The table below gives volume per atom and density for 13 elemental crystals. All values were obtained from vdW-DF-cx calculations carried out in VASP.

```json
[
  {"crystal": "Ca", "structure": "bcc", "volume per atom (Å³)": 41.0, "density (g/cm³)": 1.62},
  {"crystal": "Te", "structure": "R-3m", "volume per atom (Å³)": 31.5, "density (g/cm³)": 6.72},
  {"crystal": "In", "structure": "bcc", "volume per atom (Å³)": 26.2, "density (g/cm³)": 7.28},
  {"crystal": "Mg", "structure": "hcp", "volume per atom (Å³)": 22.9, "density (g/cm³)": 1.76},
  {"crystal": "Cd", "structure": "bcc", "volume per atom (Å³)": 21.6, "density (g/cm³)": 8.65},
  {"crystal": "Au", "structure": "fcc", "volume per atom (Å³)": 17.2, "density (g/cm³)": 19.06},
  {"crystal": "W", "structure": "fcc", "volume per atom (Å³)": 16.1, "density (g/cm³)": 18.96},
  {"crystal": "Mo", "structure": "bcc", "volume per atom (Å³)": 15.4, "density (g/cm³)": 10.33},
  {"crystal": "Si", "structure": "P6/mmm", "volume per atom (Å³)": 15.0, "density (g/cm³)": 3.12},
  {"crystal": "Rh", "structure": "fcc", "volume per atom (Å³)": 13.6, "density (g/cm³)": 12.59},
  {"crystal": "Ru", "structure": "hcp", "volume per atom (Å³)": 13.4, "density (g/cm³)": 12.52},
  {"crystal": "C", "structure": "Pm-3m", "volume per atom (Å³)": 6.1, "density (g/cm³)": 3.27},
  {"crystal": "C", "structure": "P6_3/mmc", "volume per atom (Å³)": 5.7, "density (g/cm³)": 3.51}
]
```

The data give no clear sign that the volume per atom depends on the density. Dividing the mean atomic mass by the volume per atom gives the density. When these are expressed in u and Å³, the conversion to g/cm³ requires a factor of 1.6605. Among these crystals, Au has the highest density, 19.06 g/cm³, and Ca the lowest, 1.62 g/cm³.